Data: band gaps of crystals of space group Pmn2_1

The table lists band gaps for 15 crystals of space group Pmn2_1, calculated with HSE06@PBE in GPAW. The crystal structures were relaxed beforehand with PBEsol. Unlike the other values, the mean atomic mass is not computed. It is derived from the formula.

\begin{tabular}{lrr}
\hline
crystal & mean atomic mass (u) & band gap (eV) \\
\hline
OsSnTe & 145.51 & 0.95 \\
OsSnSe & 129.30 & 1.10 \\
OsSnS & 113.67 & 0.94 \\
LiBiTeSe & 105.62 & 1.20 \\
MgHg2S3 & 86.94 & 1.19 \\
GaInSe2 & 85.62 & 1.24 \\
Cd2SeS & 83.96 & 1.63 \\
AlGaSe3 & 66.72 & 1.49 \\
Ag3AsS4 & 65.85 & 1.32 \\
Zn2SeS & 60.45 & 2.70 \\
Zn3WN4 & 54.50 & 3.92 \\
RuSO & 49.71 & 2.79 \\
LiGaSeS & 46.92 & 1.67 \\
Li2CdSiO4 & 27.30 & 4.60 \\
RbNaLi2O2 & 25.72 & 3.11 \\
\hline
\end{tabular}

Band gap: maximum 4.60 eV (Li2CdSiO4), minimum 0.94 eV (OsSnS). Crystals with a higher mean atomic mass mostly have a smaller band gap. One exception: Cd2SeS, with mean atomic mass 83.96 u, has a band gap of 1.63 eV, while Ag3AsS4, with mean atomic mass 65.85 u, has 1.32 eV. So Cd2SeS has the higher mean atomic mass but its band gap is larger.

These calculations do not show whether all of these crystals can be made. Some exist only on paper.